The following table contains the minimum direct gaps of 8 crystals that contain oxygen. None of the values are measured. They were obtained from calculations with HSE06 in Quantum ESPRESSO 7.5. The crystal structures were relaxed beforehand with a different method, LDA. The mean atomic mass is derived from the composition given by the formula, not from any calculation.

| crystal | minimum direct gap (eV) | mean atomic mass (u) |
|---|---|---|
| SiO2 (Fd-3m) | 7.098 | 20.03 |
| TiO2 (Fd-3m) | 5.068 | 26.62 |
| BaNaZrTaO6 (F-43m) | 4.253 | 52.85 |
| Ca2ScTaO6 (P4/mmm) | 3.537 | 40.21 |
| ZrTiO4 (I-4m2) | 4.147 | 33.85 |
| ZrTiO4 (P-4m2) | 4.128 | 33.85 |
| BaNaZrNbO6 (F-43m) | 3.813 | 44.04 |
| Ba2ScTaO6 (P4/mmm) | 2.568 | 59.66 |

In general, the minimum direct gap is smaller where the mean atomic mass is higher, with some exceptions. A case that does not fit is that of BaNaZrTaO6 and Ca2ScTaO6. The mean atomic mass is 52.85 u for BaNaZrTaO6 and 40.21 u for Ca2ScTaO6, and the minimum direct gap is 4.253 eV and 3.537 eV, so the crystal with the higher mean atomic mass here has the larger minimum direct gap. The minimum direct gap ranges from 2.568 eV for Ba2ScTaO6 to 7.098 eV for SiO2. The 3 crystals that contain tantalum have a mean minimum direct gap of 3.453 eV, compared with 4.851 eV for the others.